This table lists shear modulus, longitudinal speed of sound and band gap for 16 crystals of space group Imm2, all calculated with r2SCAN in the unnamed plane-wave code. The calculations say nothing about whether each of these crystals can be made, and some of them exist only on paper.

| crystal | shear modulus (GPa) | longitudinal speed of sound (km/s) | band gap (eV) |
|---|---|---|---|
| NbMoN2 | 211.89 | 8.57 | 0.000 |
| LaYAl2O6 | 122.74 | 7.86 | 4.673 |
| CuSi2P3 | 63.50 | 7.60 | 0.000 |
| Al3AsP2 | 49.38 | 7.31 | 1.815 |
| LuYAl2O6 | 109.78 | 7.19 | 5.133 |
| SiGe | 63.22 | 6.57 | 0.647 |
| Zn3SeS2 | 33.79 | 5.10 | 2.314 |
| SiGe3Sn2 | 43.62 | 4.83 | 0.159 |
| AlInBSb3 | 32.93 | 4.43 | 0.000 |
| Cu2SiTe3 | 27.53 | 4.08 | 0.000 |
| AlIn2Sb3 | 25.60 | 3.96 | 0.627 |
| Cu2GeTe3 | 25.20 | 3.85 | 0.000 |
| ZnHg2TeS2 | 18.59 | 3.42 | 0.187 |
| LiIn2BiSeS | 15.73 | 3.23 | 0.000 |
| ZrAu7Pt | 18.19 | 3.18 | 0.000 |
| Hg3SeS2 | 14.05 | 3.13 | 0.000 |

The highest shear modulus in the table belongs to NbMoN2, at 211.89 GPa, and the lowest to Hg3SeS2, at 14.05 GPa. Roughly speaking, crystals with a higher longitudinal speed of sound tend to have a higher shear modulus too. CuSi2P3 and LuYAl2O6 don't follow the trend. The longitudinal speed of sound of CuSi2P3 is 7.60 km/s, that of LuYAl2O6 7.19 km/s, yet CuSi2P3 has the lower shear modulus: 63.50 GPa against 109.78 GPa.